**Comparison of films that contain oxygen by electron affinity, ionisation energy and minimum direct gap**

The 6 films that contain oxygen in the table were treated with PBEsol in CP2K 2026.2, and their electron affinity, ionisation energy and minimum direct gap are given as calculated. All structures were first relaxed with LDA and then used for these calculations.

| crystal | crystal structure | film | electron affinity (eV) | ionisation energy (eV) | minimum direct gap (eV) |
|---|---|---|---|---|---|
| HfO2(010) | P2_1/c | 10.3 Å | 1.555 | 3.5 | 1.970 |
| MgO(001) | rock salt | 6.2 Å | 1.437 | 5.2 | 3.753 |
| Cu3AgO2(110) | Cmce | 8.7 Å | 5.354 | 5.6 | 0.253 |
| ZrO2(100) | P4_2/nmc | 10.7 Å | 2.315 | 5.8 | 3.462 |
| InGaZnO4(11-20) | R3m | 4.9 Å | 4.641 | 5.8 | 1.194 |
| LiNbO3(11-20) | R3c | 7.6 Å | 4.622 | 7.3 | 2.682 |

Crystals with a larger electron affinity tend to have a smaller minimum direct gap. The trend does not hold for ZrO2(100) relative to HfO2(010). The electron affinity is larger for ZrO2(100) (2.315 eV) than for HfO2(010) (1.555 eV), while the minimum direct gap is larger for ZrO2(100) (3.462 eV) than for HfO2(010) (1.970 eV). MgO(001) has the largest minimum direct gap in the table, at 3.753 eV, and Cu3AgO2(110) the smallest, at 0.253 eV. With an electron affinity of 4.641 eV, InGaZnO4(11-20) nearly matches LiNbO3(11-20) at 4.622 eV, yet the minimum direct gap differs markedly, 1.194 eV against 2.682 eV.